Calculated volume per atom and minimum direct gap of crystals that contain gallium

Calculations with PBE+D3 in CP2K 2026.2 supplied the volume per atom and minimum direct gap shown below for 17 crystals that contain gallium.

| crystal | structure | volume per atom (Å³) | minimum direct gap (eV) |
|---|---|---|---|
| GaTe | P6_3/mmc | 31.203 | 0.404 |
| GaAgTe2 | I-42d | 30.744 | 0.270 |
| Al2GaSb3 | P3m1 | 29.719 | 0.483 |
| Al2Ga3Sb3P2 | Imm2 | 25.765 | 0.318 |
| AlGa2SbAs2 | I-4m2 | 25.347 | 0.215 |
| GaIn3P4 | P-43m | 24.629 | 0.661 |
| GaAlAs2 | P-4m2 | 23.316 | 0.938 |
| Ga3As2P | P3m1 | 22.467 | 0.534 |
| Al3GaAs2P2 | R3m | 21.863 | 1.578 |
| AlGa3AsP3 | Cm | 21.256 | 1.347 |
| AlGa2InS6 | Cm | 20.304 | 1.219 |
| GaPO4 | I-4 | 14.717 | 4.891 |
| GaAgO2 | P6_3/mmc | 12.354 | 1.618 |
| AlGa2InO6 | Cm | 11.403 | 1.791 |
| AlGaIn2O6 | R3 | 11.179 | 2.041 |
| GaN | NiAs type | 9.915 | 1.343 |
| AlGa3O6 | R3 | 9.676 | 3.197 |

No crystal in the table exceeds the volume per atom of GaTe, which is 31.203 Å³, and none falls below that of AlGa3O6, which is 9.676 Å³. On the whole, the volume per atom is smaller where the minimum direct gap is larger. Compared with GaN, GaPO4 has the larger minimum direct gap (4.891 eV against 1.343 eV) and yet the larger volume per atom (14.717 Å³ against 9.915 Å³).